Each row of the table is one of 7 point defects in crystals that contain zinc. The columns give the maximum shift of a host atom and outward shift of the neighbours. All entries were obtained with Stillinger-Weber in LAMMPS.

```json
[
  {"crystal": "Zn3SeS2", "crystal structure": "Cm", "defect": "S-on-Se antisite, +1.2% biaxial strain in the (11-20) plane, cell of 24 atoms", "max. shift of a host atom (Å)": 0.082, "mean outward shift of neighbours (Å)": -0.07},
  {"crystal": "Zn2HgTe2Se", "crystal structure": "Cm", "defect": "Hg-on-Se antisite, +4.5% biaxial strain in the (10-10) plane, cell of 24 atoms", "max. shift of a host atom (Å)": 0.261, "mean outward shift of neighbours (Å)": 0.23},
  {"crystal": "Zn2CdHgS4", "crystal structure": "P3m1", "defect": "Zn vacancy (site 2 of 2), cell of 31 atoms", "max. shift of a host atom (Å)": 0.633, "mean outward shift of neighbours (Å)": -0.21},
  {"crystal": "ZnCd3S4", "crystal structure": "P3m1", "defect": "Cd-on-Zn antisite, cell of 32 atoms", "max. shift of a host atom (Å)": 0.156, "mean outward shift of neighbours (Å)": 0.12},
  {"crystal": "Zn2TeSe", "crystal structure": "P-4m2", "defect": "Zn-on-Te antisite, cell of 32 atoms", "max. shift of a host atom (Å)": 0.073, "mean outward shift of neighbours (Å)": -0.07},
  {"crystal": "Zn3Cd2SeS4", "crystal structure": "R3m", "defect": "Zn-on-Cd antisite (next to 3 S and 1 Se), cell of 30 atoms", "max. shift of a host atom (Å)": 0.121, "mean outward shift of neighbours (Å)": -0.12},
  {"crystal": "Zn2SeS", "crystal structure": "P-4m2", "defect": "Se-on-S antisite, +3% biaxial strain in the (001) plane, cell of 32 atoms", "max. shift of a host atom (Å)": 0.073, "mean outward shift of neighbours (Å)": 0.07}
]
```

The 3 crystals that contain cadmium have a mean maximum shift of a host atom of 0.303 Å. The others have a mean of 0.122 Å. The maximum shift of a host atom and the outward shift of the neighbours show no clear relation in this table.